# A table of elastic constant C11, Debye temperature, elastic constant C33 and elastic constant C13 for crystals of four elements

For 15 crystals of four elements, we calculated the elastic constant C11, Debye temperature, elastic constant C33 and elastic constant C13 using PET-OMat-S as implemented in UPET, and the results are collected here.

\begin{tabular}{lrrrrr}
\hline
crystal & structure & C11 (GPa) & elastic Debye temperature (K) & C33 (GPa) & C13 (GPa) \\
\hline
ZnCd5SeS5 & P31m & 78 & 226.62 & 90.66 & 36 \\
Zn2AuPtGe2 & R3m & 115 & 140.70 & 114.33 & 80 \\
CdNi2Au2Ge & P-6m2 & 176 & 165.57 & 193.48 & 99 \\
Ti2CoCuSn2 & P3m1 & 192 & 312.62 & 99.08 & 81 \\
FeNi4Pd2Pt & P4mm & 240 & 369.51 & 224.85 & 139 \\
Al3CuPtRh3 & P4mm & 252 & 395.48 & 276.08 & 144 \\
TaWMoAs3 & R3 & 265 & 399.17 & 380.22 & 142 \\
BaZrGa2O6 & P4/mmm & 270 & 535.63 & 274.70 & 98 \\
La2ZnSiO6 & P4/mmm & 282 & 518.15 & 303.59 & 107 \\
ScAl2RuO6 & R3 & 335 & 626.96 & 269.28 & 119 \\
Mn4GaCo2Si & P-4m2 & 345 & 533.48 & 271.48 & 140 \\
AlGaIrRu & P4mm & 351 & 411.46 & 351.03 & 141 \\
Hf4NbCrN6 & P-3m1 & 428 & 496.47 & 351.58 & 192 \\
TaCr3CN3 & P3m1 & 451 & 714.85 & 703.13 & 198 \\
Ta2Nb2CN3 & P4/mmm & 600 & 442.55 & 602.59 & 147 \\
\hline
\end{tabular}

Crystals with a higher elastic constant C11 tend to have a higher Debye temperature as well. An exception appears for Ta2Nb2CN3 and ScAl2RuO6, where Ta2Nb2CN3 has the higher elastic constant C11 (600 GPa against 335 GPa) but a lower Debye temperature (442.55 K against 626.96 K). We see the same departure for AlGaIrRu compared with BaZrGa2O6. The elastic constant C11 is higher for AlGaIrRu (351 GPa against 270 GPa), yet the Debye temperature is lower for AlGaIrRu (411.46 K against 535.63 K). The mean Debye temperature comes to 560.25 K across the 3 crystals that contain oxygen, and to 384.04 K across the others.

Not all of these crystals are known to be makeable, since calculations of this kind cannot show that, and some exist only on paper.